For 11 crystals that contain niobium, the density of states near the Fermi level, formation energy and minimum optical phonon frequency listed here come from calculations with PBEsol, carried out in the unnamed code. One column stands apart: the mean atomic mass is read off the formula, not obtained from the calculations.

| crystal | structure | DOS within 0.2 eV of the Fermi level (states/eV per atom) | formation energy (eV/atom) | min. optical phonon at Γ (cm⁻¹) | mean atomic mass (u) |
|---|---|---|---|---|---|
| Sr2NbBiO6 | P4/mmm | 0.13 | -2.31 | -209.7 | 57.3 |
| Nb5WMo4 | P4/mmm | 0.64 | -0.11 | 48.7 | 103.2 |
| Li4TiNb3 | Im-3m | 0.53 | 0.63 | 60.4 | 44.3 |
| Nb2InC | P6_3/mmc | 0.44 | -0.52 | 68.2 | 78.2 |
| TaNbGe | I4/mmm | 0.56 | -0.36 | 92.5 | 115.5 |
| Nb3Cu2 | I4/mmm | 0.61 | 0.03 | 105.2 | 81.2 |
| Hf2TaNbC4 | P4/mmm | 0.29 | -0.84 | 116.9 | 84.9 |
| TiTaNb2 | Heusler | 1.80 | 0.04 | 132.1 | 103.7 |
| TaNbN2 | Pmma | 0.19 | -1.29 | 135.6 | 75.5 |
| ZrNbSi2 | R-3m | 0.55 | -0.52 | 167.7 | 60.1 |
| HfNbC2 | I4_1/amd | 0.27 | -0.83 | 173.7 | 73.9 |

In most cases, the crystals with the higher formation energy are also the ones with the higher density of states near the Fermi level. Not every crystal follows suit. Although Li4TiNb3 exceeds Nb5WMo4 in formation energy, with 0.63 eV/atom against -0.11 eV/atom, its density of states near the Fermi level of 0.53 states/eV per atom is lower than that of Nb5WMo4, which is 0.64 states/eV per atom. The formation energy spans a range from -2.31 eV/atom for Sr2NbBiO6 up to 0.63 eV/atom for Li4TiNb3. The table lists phonon frequencies, and where one of them is negative, it represents an imaginary frequency. That is a sign that this form of the structure is not stable.